The table below lists volume per atom, density, formation energy and band gap for 6 crystals that contain hafnium. All values were calculated with LDA in the unnamed plane-wave code.

```
crystal    structure  volume per atom (Å³)  density (g/cm³)  formation energy (eV/atom)  band gap (eV)
HfW2SnS8        Pmm2                19.107             6.67                     −0.7905          0.000
Sr2ZrHfO6       I4/m                13.220             6.79                     −3.6773          3.884
HfWS4           Pmma                18.525             7.33                     −1.1567          0.000
ZrHfO4        P2_1/c                12.309             7.50                     −3.7595          3.715
HfIn2CdO6      P-6m2                13.268             7.72                     −2.0462          0.000
BaHf2PbO6       I4mm                13.915             9.52                     −3.2554          3.424
```

- Among these crystals, HfW2SnS8 has the largest volume per atom (19.107 Å³) and ZrHfO4 the smallest (12.309 Å³).
- Crystals with a larger volume per atom tend to have a higher formation energy as well.
- BaHf2PbO6 and HfIn2CdO6 go against this trend: BaHf2PbO6 has the larger volume per atom of the two (13.915 Å³ against 13.268 Å³), yet its formation energy is lower (−3.2554 eV/atom against −2.0462 eV/atom).
- With almost equal volumes per atom of 13.220 Å³ and 13.268 Å³, Sr2ZrHfO6 and HfIn2CdO6 still differ clearly in formation energy: −3.6773 eV/atom against −2.0462 eV/atom.